### Values of formation energy, density and mean nearest-neighbour distance in crystals of three elements

The table lists the formation energy, density and mean nearest-neighbour distance of 19 crystals of three elements, calculated with MACE-MPA-0+D3(BJ) in MACE 0.3.16. The mean atomic mass is determined by the formula and is independent of the calculations.

| crystal | structure | mean atomic mass (u) | formation energy (eV/atom) | density (g/cm³) | mean nearest-neighbour distance (Å) |
|---|---|---|---|---|---|
| GaInN2 | Pmc2_1 | 53.1 | -0.32 | 6.585 | 2.003 |
| Bi3SbTe6 | Pm | 151.4 | -0.23 | 7.540 | 3.069 |
| ZnSiN2 | P3m1 | 30.4 | -0.64 | 4.763 | 1.784 |
| ZnCdSe2 | P6_3mc | 83.9 | -0.61 | 5.419 | 2.507 |
| KTaO3 | R-3 | 53.6 | -2.83 | 5.783 | 2.079 |
| ScCuS2 | R-3m | 43.2 | -1.25 | 3.398 | 2.232 |
| MgZn2O3 | Cm | 33.8 | -2.00 | 4.667 | 1.976 |
| HfPbO3 | Cmcm | 86.7 | -2.79 | 10.305 | 2.188 |
| CdTiO3 | R-3 | 41.7 | -2.46 | 5.779 | 1.952 |
| Bi2Te2S | R-3m | 141.0 | -0.35 | 7.572 | 3.013 |
| Sc3TaO7 | C222_1 | 38.9 | -3.49 | 5.508 | 2.025 |
| KNbO3 | R3m | 36.0 | -2.66 | 4.474 | 2.089 |
| YScO3 | P3m1 | 36.4 | -3.69 | 4.880 | 2.161 |
| Sc3Al2N5 | Immm | 25.9 | -1.71 | 4.237 | 2.115 |
| Zn3Pb5O8 | P4mm | 85.0 | -1.22 | 7.742 | 2.206 |
| InBN2 | Pmn2_1 | 38.4 | -0.20 | 6.700 | 1.721 |
| BaSeO3 | P2_1/m | 52.9 | -2.13 | 4.921 | 1.937 |
| LiH2N | P-42_1m | 5.7 | -0.64 | 1.290 | 1.300 |
| Rb3GaO3 | C2/m | 53.4 | -1.76 | 4.420 | 2.264 |

- The formation energy is highest for InBN2, with -0.20 eV/atom, and lowest for YScO3, with -3.69 eV/atom.
- The mean atomic mass does not follow the formation energy in any evident manner here.
- Averaged over the 10 crystals that contain oxygen, the formation energy is -2.50 eV/atom, compared with -0.66 eV/atom for the remaining entries.